Calculated electron affinity, minimum direct gap and ionisation energy of films that contain oxygen

All values in the table are calculated. They cover the electron affinity, minimum direct gap and ionisation energy of 10 films that contain oxygen and come from PBEsol+D3(BJ) runs in GPAW. All structures were relaxed with r2SCAN before these calculations.

| crystal | crystal structure | film | electron affinity (eV) | minimum direct gap (eV) | ionisation energy (eV) |
|---|---|---|---|---|---|
| SnSiO4(100) | P-42_1m | 4.5 Å | 5.2 | 2.68 | 7.915 |
| Al2O3(001) | C2/m | 10.9 Å | 3.7 | 2.89 | 6.595 |
| NaNO2(010) | Imm2 | 8.1 Å | 4.4 | 1.81 | 6.205 |
| GeO2(100) | rutile | 6.6 Å | 5.9 | 2.37 | 8.311 |
| Li2SiO3(110) | Cmc2_1 | 4.7 Å | 1.6 | 3.93 | 5.567 |
| Na2Be2O3(001) | P2_1/c | 12.3 Å | 1.5 | 3.11 | 4.653 |
| MgZnO2(001) | I4_1/amd | 10.6 Å | 3.1 | 2.84 | 4.509 |
| SiO2(0001) | P3_221 | 12.7 Å | 4.5 | 3.97 | 8.363 |
| NaIO4(001) | I4_1/a | 11.7 Å | 5.8 | 2.41 | 8.180 |
| Cs2O(11-20) | R-3m | 18.6 Å | 1.4 | 0.92 | 2.230 |

Of these crystals, SiO2(0001) has the largest minimum direct gap, at 3.97 eV, whilst Cs2O(11-20) has the smallest minimum direct gap, at 0.92 eV. The values give no clear sign that ionisation energy and minimum direct gap are connected in this set. The ionisation energy hardly separates GeO2(100) (8.311 eV) from SiO2(0001) (8.363 eV), yet their minimum direct gaps are 2.37 eV and 3.97 eV. The mean minimum direct gap is 3.53 eV for the 3 crystals that contain silicon and 2.34 eV for the others.